The table lists maximum atomic spin moment and gap between filled and empty levels for 6 point defects in crystals that contain aluminium. All values were calculated at the LAK level with VASP. Structure relaxation was carried out with r2SCAN prior to the calculations reported here.

| crystal | crystal structure | defect | max. spin moment of an atom (μB) | gap between filled and empty levels (eV) |
|---|---|---|---|---|
| ScAlCu2O4 | P-3m1 | Sc vacancy, cell of 31 atoms | 0.268 | 0.000 |
| ScAl2BiO6 | R3 | Sc vacancy, cell of 39 atoms | 0.246 | 0.136 |
| Al3GaAs2P2 | Pm | As vacancy (next to 4 Al), cell of 31 atoms | 0.068 | 0.394 |
| Al3GaO6 | R3 | 8.33% Sn | 0.368 | 0.630 |
| AlIn2N3 | P3m1 | In vacancy (site 2 of 2), cell of 23 atoms | 0.596 | 0.633 |
| Al2GaInN4 | P-42m | N interstitial, cell of 33 atoms | 0.378 | 1.377 |

Crystals with a larger gap between filled and empty levels tend to have a larger maximum atomic spin moment. The tendency does not hold for the As vacancy in Al3GaAs2P2 compared with the Sc vacancy in ScAlCu2O4. Although the As vacancy in Al3GaAs2P2 has the larger gap between filled and empty levels (0.394 eV, against 0.000 eV for the Sc vacancy in ScAlCu2O4), its maximum atomic spin moment of 0.068 μB is smaller than the 0.268 μB of the Sc vacancy in ScAlCu2O4. Crystals that contain oxygen (3 entries) have a mean gap between filled and empty levels of 0.255 eV, the others one of 0.801 eV.